Listed below are 11 crystals of space group I-42d that contain tellurium with their lattice parameter c, formation energy and mean nearest-neighbour distance, all calculated with PET-MAD-S 1.6 using UPET 0.3.1.

| crystal | c (Å) | formation energy (eV/atom) | mean nearest-neighbour distance (Å) |
|---|---|---|---|
| KGaTe2 | 9.36 | -0.8363 | 2.85 |
| SiTe2 | 10.15 | -0.1126 | 2.53 |
| La2CdTe4 | 10.17 | -1.4225 | 3.04 |
| NaGaTe2 | 10.57 | -0.7368 | 2.75 |
| NaAlTe2 | 10.61 | -0.8545 | 2.75 |
| Cu2TeS | 10.95 | -0.1982 | 2.31 |
| LiGaTe2 | 11.84 | -0.7634 | 2.66 |
| AlCuTe2 | 11.99 | -0.4346 | 2.60 |
| AlAuTe2 | 12.13 | -0.3604 | 2.66 |
| Hg2TeS | 12.46 | -0.2018 | 2.65 |
| YCuTe2 | 12.60 | -0.8511 | 2.70 |

The mean nearest-neighbour distance ranges from 2.31 Å for Cu2TeS to 3.04 Å for La2CdTe4. As a tendency, the mean nearest-neighbour distance and the formation energy move in opposite directions.

KGaTe2 has a larger mean nearest-neighbour distance than NaAlTe2, 2.85 Å against 2.75 Å. Its formation energy is nevertheless higher, -0.8363 eV/atom against -0.8545 eV/atom. The series LiGaTe2 2.66 Å, NaGaTe2 2.75 Å, KGaTe2 2.85 Å shows a mean nearest-neighbour distance that rises with every step down the group. Although LiGaTe2 and Hg2TeS are close in mean nearest-neighbour distance (2.66 Å against 2.65 Å), their formation energies are -0.7634 eV/atom and -0.2018 eV/atom.